# Bulk modulus, formation energy, Young's modulus and mean nearest-neighbour distance of crystals that contain lithium

The table below lists the bulk modulus, formation energy, Young's modulus and mean nearest-neighbour distance of 13 crystals that contain lithium, calculated with PET-OMat-S in UPET.

| crystal | structure | bulk modulus (GPa) | formation energy (eV/atom) | Young's modulus (GPa) | mean nearest-neighbour distance (Å) |
|---|---|---|---|---|---|
| Li6MnCoN4 | I222 | 91.4 | −0.500 | 151.49 | 1.99 |
| LiGaS2 | R-3m | 59.3 | −0.865 | 109.04 | 2.52 |
| LiCrTe2 | P-3m1 | 42.5 | −0.546 | 81.64 | 2.81 |
| Li3As | Fm-3m | 38.6 | −0.699 | 71.41 | 2.65 |
| Li9Si4 | P6_3/mmc | 38.6 | −0.248 | 70.71 | 2.52 |
| Li2Mg2BiAs | P2_1/m | 41.5 | −0.501 | 64.66 | 2.74 |
| Li2Mg2BiAs | P4mm | 41.4 | −0.486 | 60.55 | 2.74 |
| Li3Sb | Fm-3m | 31.6 | −0.639 | 56.38 | 2.84 |
| Sr2Ca2LiGaAs4 | Cm | 37.8 | −0.974 | 56.25 | 2.74 |
| LiSbTe2 | Imma | 41.4 | −0.423 | 52.07 | 3.04 |
| LiY2MgNi | Cmmm | 37.5 | −0.195 | 43.68 | 2.79 |
| LiPSe2 | C2/m | 18.3 | −0.502 | 31.15 | 2.40 |
| Na3LiBrCl3 | R3m | 17.3 | −1.834 | 11.52 | 2.55 |

We see no clear connection between the formation energy and the bulk modulus among these crystals. The formation energy ranges from −1.834 eV/atom for Na3LiBrCl3 to −0.195 eV/atom for LiY2MgNi.